# Calculated band gap, shear modulus, bulk modulus and elastic constant C13 of crystals of space group P-3m1

Here we have calculated the band gap, shear modulus, bulk modulus and elastic constant C13 for 10 crystals of space group P-3m1, using PBEsol as the method and CP2K 2026.2 as the program, and collected the results in a table.

```
crystal    band gap (eV)  shear modulus (GPa)  bulk modulus (GPa)  C13 (GPa)
CrAgS2              0.35                   17               97.20         78
CsLiI2              3.22                    6               14.93         10
Hf2P2S              0.17                   36               71.65         55
Lu2O3               3.78                   48              164.07        112
Zn2PbN2             0.00                   51              122.12         89
Al2GaInS6           0.85                   31               85.25         44
Y2O3                4.11                   52              153.64        102
SiSn                0.00                   19               50.41         35
CdPb2S3             0.60                   26               64.83         50
SiGe                0.00                   52               76.67         28
```

As a rule of thumb for this table, a higher elastic constant C13 mostly comes with a higher bulk modulus, even if not every pair of crystals follows it. An exception can be found in Hf2P2S and Al2GaInS6. With 55 GPa, Hf2P2S has a higher elastic constant C13 than Al2GaInS6 with 44 GPa, yet its bulk modulus (71.65 GPa) is lower than the bulk modulus of Al2GaInS6 (85.25 GPa).